**Table of volume per atom, density of states near the Fermi level and formation energy for crystals of three elements**

The following table gives calculated values of volume per atom, density of states near the Fermi level and formation energy for 15 crystals of three elements. All calculations used PBEsol and were run in VASP 6.6.1.

\begin{tabular}{lrrr}
\hline
crystal & volume per atom (Å³) & DOS within 0.2 eV of the Fermi level (states/eV per atom) & formation energy (eV/atom) \\
\hline
CaLiSi (P4/nmm) & 21.346 & 0.50 & -0.31 \\
AlMoN2 (P-3m1) & 9.107 & 0.28 & -0.88 \\
Nb2CrFe (P4/mmm) & 14.011 & 0.69 & -0.05 \\
TiMnN2 (P6\_3/mmc) & 8.697 & 0.72 & -1.06 \\
Ga3AsP2 (P-3m1) & 17.203 & 0.44 & -0.06 \\
CoAgW4 (R-3m) & 15.914 & 1.00 & 0.80 \\
Hf2GaC (P6\_3/mmc) & 15.893 & 0.29 & -0.83 \\
LaLuN2 (P4/mmm) & 15.762 & 0.12 & -1.52 \\
Mg4AuAs3 (P-6m2) & 21.438 & 0.30 & -0.27 \\
TaNbMo3 (Cm) & 16.133 & 0.53 & -0.13 \\
Cu3Ag3Sn2 (Amm2) & 16.184 & 0.27 & 0.03 \\
Zr2NbO6 (Immm) & 10.594 & 0.62 & -3.15 \\
CrMoB2 (I-4m2) & 9.214 & 0.54 & -0.54 \\
BaHgAs (P6\_3/mmc) & 28.948 & 0.54 & -0.70 \\
Li4RhH4 (I4/m) & 8.661 & 0.14 & -0.45 \\
\hline
\end{tabular}

Reading down the density of states near the Fermi level column, the highest value is that of CoAgW4, 1.00 states/eV per atom, and the lowest value is that of LaLuN2, 0.12 states/eV per atom. Knowing the density of states near the Fermi level of a crystal in this table says little about its formation energy.